I calculated the volumes per atom of 14 crystals of space group P-43m with optB86b-vdW. The program used was VASP. The results are collected in the table. Unlike the other values, the mean atomic mass is not a result of the calculations. It is taken from the formula.

| crystal | mean atomic mass (u) | volume per atom (Å³) |
|---|---|---|
| Cd3HgSe4 | 107 | 29.240 |
| ZnCd3Se4 | 90 | 27.393 |
| In4As3N | 87 | 25.099 |
| MgCd3Se4 | 85 | 28.324 |
| In4PN3 | 67 | 18.046 |
| Ga4As3N | 65 | 19.824 |
| SiSn3C4 | 54 | 14.657 |
| KMnCu3S4 | 46 | 20.898 |
| Mo3SiC4 | 45 | 12.221 |
| KVCu3S4 | 45 | 21.198 |
| Al4As3N | 43 | 19.214 |
| Sc3AlN4 | 27 | 13.410 |
| ScAl3N4 | 23 | 11.494 |
| Al4PN3 | 23 | 12.731 |

Cd3HgSe4 has a volume per atom of 29.240 Å³. This is the largest volume per atom in the table. ScAl3N4 has the smallest volume per atom, at 11.494 Å³. Crystals with a larger volume per atom tend to have a higher mean atomic mass as well. This is a general trend and not a strict rule.

One exception can be seen when KVCu3S4 is compared with In4PN3. KVCu3S4 has the larger volume per atom, 21.198 Å³ against 18.046 Å³. But its mean atomic mass is lower, 45 u against 67 u. The crystals Al4As3N 19.214 Å³, Ga4As3N 19.824 Å³, In4As3N 25.099 Å³ differ in only one element. This element moves down the group, and the volume per atom increases each time. Of the crystals in the table, 3 contain selenium. Their mean volume per atom is 28.319 Å³. The mean volume per atom of all others is 17.163 Å³.